The table lists minimum optical phonon frequency, density and maximum zone-centre phonon frequency without LO shift for 9 crystals that contain carbon, all computed with PBEsol in GPAW.

```
crystal               min. optical phonon at Γ (cm⁻¹)  density (g/cm³)  max. phonon at Γ, no LO shift (cm⁻¹)
TiC3O8 (Cmmm)                                 −735.81             3.34                                1082.6
Cs2GeCS (P-6m2)                                −27.63             4.82                                 468.5
GeSn2C (P-4m2)                                  68.38             6.20                                 475.2
MgGeCS (Pmm2)                                  136.18             3.50                                 711.7
SiC (P-3m1)                                    153.84             3.11                                 940.0
ZrHfC2 (P4/mmm)                                185.89             9.76                                 563.4
SiC2 (P-3m1)                                   192.22             3.17                                1128.0
TiVC2 (P-4m2)                                  207.48             4.26                                 702.3
LiGaC (half-Heusler)                           447.94             4.74                                 537.7
```

ZrHfC2 has the highest density (9.76 g/cm³), SiC the lowest (3.11 g/cm³). Where the maximum zone-centre phonon frequency without LO shift is higher, the density is mostly lower. ZrHfC2 breaks the pattern relative to Cs2GeCS, with a higher maximum zone-centre phonon frequency without LO shift (563.4 cm⁻¹ vs 468.5 cm⁻¹) but a higher density (9.76 g/cm³ vs 4.82 g/cm³). A negative frequency in this table stands for an imaginary one, so the structure is not stable in this form.